Computed density, minimum direct gap and volume per atom of crystals of space group P-3m1

The following table gives the density, minimum direct gap and volume per atom for 10 crystals of space group P-3m1. These values come from r2SCAN+D3(BJ) calculations carried out in VASP. No calculation enters the mean atomic mass, which is fixed by the chemical formula.

| crystal | density (g/cm³) | mean atomic mass (u) | minimum direct gap (eV) | volume per atom (Å³) |
|---|---|---|---|---|
| BaMg2Bi2 | 5.949 | 120.8 | 1.1 | 33.714 |
| BaCd2As2 | 6.250 | 102.4 | 0.8 | 27.208 |
| ZrHf4Se10 | 7.015 | 106.3 | 1.4 | 25.168 |
| HfSeS | 6.783 | 96.5 | 1.4 | 23.626 |
| Hf2TiS6 | 5.204 | 66.4 | 0.7 | 21.173 |
| La2SeO2 | 6.295 | 77.8 | 2.9 | 20.512 |
| HfPtS4 | 6.778 | 83.6 | 1.6 | 20.489 |
| ZrTi2S6 | 3.454 | 42.1 | 0.6 | 20.264 |
| Lu2SeO2 | 9.737 | 92.2 | 2.6 | 15.720 |
| AlB2N3 | 2.270 | 15.1 | 1.1 | 11.048 |

- The minimum direct gap is largest for La2SeO2 (2.9 eV) and smallest for ZrTi2S6 (0.6 eV).
- Crystals with a higher density tend to have a larger minimum direct gap as well.
- ZrHf4Se10 departs from this trend. Its density is higher than that of La2SeO2 (7.015 g/cm³ against 6.295 g/cm³), yet its minimum direct gap is smaller (1.4 eV against 2.9 eV).
- The 4 crystals that contain selenium have a mean minimum direct gap of 2.1 eV, compared with 1.0 eV for the others.